### Calculated shear modulus, formation energy and Poisson's ratio of crystals of space group Pnma

The values of shear modulus, formation energy and Poisson's ratio in this table are calculated, not measured. They come from rVV10 runs in the unnamed plane-wave code for 6 crystals of space group Pnma.

```
crystal  shear modulus (GPa)  formation energy (eV/atom)  Poisson's ratio
SnTe                      11                      −0.280             0.30
SnSe                      16                      −0.470             0.28
GeTe                      22                      −0.105             0.18
Sc2Se3                    35                      −1.591             0.29
MoO3                      43                      −2.086             0.20
SnS                       18                      −0.624             0.26
```

Where the shear modulus is higher, the formation energy is mostly lower. GeTe has a higher shear modulus than SnSe, at 22 GPa against 16 GPa. Yet its formation energy is higher, at −0.105 eV/atom against −0.470 eV/atom. Along SnS −0.624 eV/atom, SnSe −0.470 eV/atom, SnTe −0.280 eV/atom, only one element changes, each time to the next one down its group. The formation energy grows with each step.